Defect formation energy and maximum gap near the Fermi level of point defects in crystals that contain iodine

Each row of the table is one of 10 point defects in crystals that contain iodine. The columns hold defect formation energy and maximum gap near the Fermi level. These were obtained from calculations with PBE in GPAW.

| crystal | crystal structure | defect | defect formation energy (eV) | max. gap near the Fermi level (eV) |
|---|---|---|---|---|
| LiGaAsI | R3m | Ga interstitial, cell of 29 atoms | 1.7 | 0.4 |
| Cs2SnI6 | Fm-3m | Sn interstitial, cell of 37 atoms | -0.7 | 0.8 |
| RbI | rock salt | Cu interstitial, cell of 33 atoms | 2.9 | 1.4 |
| BiSI | Pnma | S vacancy, cell of 23 atoms | 1.3 | 1.6 |
| Li2HgI4 | P-42m | Hg vacancy, cell of 27 atoms | 2.4 | 1.8 |
| Tl3ICl2 | P-6m2 | I vacancy, cell of 23 atoms | 2.6 | 1.9 |
| SrI2 | Pnma | I vacancy (3-fold site), cell of 23 atoms | 0.8 | 2.8 |
| CsI | CsCl type | Cs vacancy, cell of 31 atoms | 3.8 | 3.7 |
| Cs4I3Br | Im-3m | I-on-Br antisite, cell of 32 atoms | 0.3 | 3.8 |
| CsRbK2I2Br2 | I-4m2 | Cs-on-K antisite (next to 2 Br and 4 I), cell of 32 atoms | -0.1 | 3.8 |

For the Cs vacancy in CsI, the defect formation energy is 3.8 eV. No other crystal in the table reaches this value. At the other end, the Sn interstitial in Cs2SnI6 has the lowest defect formation energy, -0.7 eV. The maximum gap near the Fermi level does not follow the defect formation energy in any clear way here. Each defect is neutral. Its energy is computed for exchange of atoms with the pure elements.